**Crystals of space group I-4m2: lattice thermal conductivity at 300 K, mean nearest-neighbour distance and formation energy**

We calculated the lattice thermal conductivity at 300 K, mean nearest-neighbour distance and formation energy of 7 crystals of space group I-4m2 with PET-OMat-S. The runs were done in UPET 0.3.1. The table shows the results.

| crystal | lattice thermal conductivity at 300 K (W/(m K)) | mean nearest-neighbour distance (Å) | formation energy (eV/atom) |
|---|---|---|---|
| ZnCd2Te2Se | 5 | 2.699 | -0.51 |
| AlB2N3 | 164 | 1.653 | -1.05 |
| GaIn2Bi3 | 4 | 2.895 | 0.04 |
| Al2In3N5 | 52 | 2.052 | -0.49 |
| Zn2CdS3 | 13 | 2.401 | -0.75 |
| Ga3AsP2 | 33 | 2.409 | -0.38 |
| GaIn2AsP2 | 19 | 2.519 | -0.26 |

Crystals with a higher formation energy mostly have a larger mean nearest-neighbour distance. The tendency does not hold for Ga3AsP2 and ZnCd2Te2Se. The formation energy of Ga3AsP2 is higher (-0.38 eV/atom, against -0.51 eV/atom for ZnCd2Te2Se). Its mean nearest-neighbour distance is smaller (2.409 Å, against 2.699 Å). Mean formation energy of the 3 crystals that contain gallium: -0.20 eV/atom. Mean formation energy of the others: -0.70 eV/atom.